Band gaps for a set of crystals of space group I-4m2

This table gives the band gaps of 12 crystals of space group I-4m2. The figures were calculated, using HSE06 within VASP. The crystal structures had been relaxed beforehand with a different method, PBE. Unlike the other columns, the mean atomic mass is fixed by the formula and was not computed.

| crystal | band gap (eV) | mean atomic mass (u) |
|---|---|---|
| Cd3Te2S | 1.4 | 104.08 |
| SiGeO4 | 5.0 | 27.45 |
| Al3P2N | 1.6 | 26.15 |
| YAgSO | 0.9 | 61.21 |
| Al3As2N | 0.9 | 40.80 |
| TaInSi2O8 | 5.2 | 39.99 |
| Al2InP2N | 1.0 | 40.79 |
| In5As2P3 | 0.7 | 81.69 |
| Be4CdSe5 | 3.2 | 54.33 |
| ScTaSi2O8 | 5.2 | 34.17 |
| LuNbSi2O8 | 4.2 | 37.67 |
| Al3Sb2N | 0.0 | 56.41 |

Down the group, the band gap falls steadily: Al3P2N 1.6 eV, Al3As2N 0.9 eV, Al3Sb2N 0.0 eV. There is a tendency, rather than a strict rule, for a larger band gap to accompany a lower mean atomic mass.

Compare TaInSi2O8 with Al3P2N. The band gap is 5.2 eV for TaInSi2O8 and 1.6 eV for Al3P2N, so TaInSi2O8 has the larger band gap, but its mean atomic mass is higher: 39.99 u against 26.15 u. The mean band gap is 4.9 eV among the 4 crystals that contain silicon and 1.2 eV among those that do not.